The formation energy and transverse speed of sound given below for 7 crystals that contain aluminium were obtained from SevenNet-l3i5 calculations performed with SevenNet.

| crystal | structure | formation energy (eV/atom) | transverse speed of sound (km/s) |
|---|---|---|---|
| AlCu2Ir | Cmmm | -0.1787 | 2.350 |
| AlGa3TeSeS2 | P1 | -0.5188 | 1.763 |
| MnAl5Co2NiPt | Pm | -0.6674 | 2.697 |
| Al7Co3Ni2Pt2 | P2/m | -0.7484 | 2.208 |
| ScAlGa2N4 | Cm | -0.7871 | 4.093 |
| Sc2AlGaInN5 | C2/m | -0.9119 | 3.880 |
| AlGaCu2O4 | P2/m | -1.7002 | 3.348 |

On the whole, the transverse speed of sound tends to be lower where the formation energy is higher. ScAlGa2N4 and AlGaCu2O4 provide a counterexample. The formation energy of ScAlGa2N4 is higher (-0.7871 eV/atom against -1.7002 eV/atom), but the transverse speed of sound of ScAlGa2N4 is higher (4.093 km/s against 3.348 km/s).

AlCu2Ir shows the highest formation energy of all entries, -0.1787 eV/atom. At the other end of the range lies AlGaCu2O4, with -1.7002 eV/atom. Averaged over the 4 crystals that contain gallium, the formation energy is -0.9795 eV/atom. For the other crystals the average is -0.5315 eV/atom.

The calculations say nothing about whether all of these crystals can be made. Some of them have so far been described only on paper.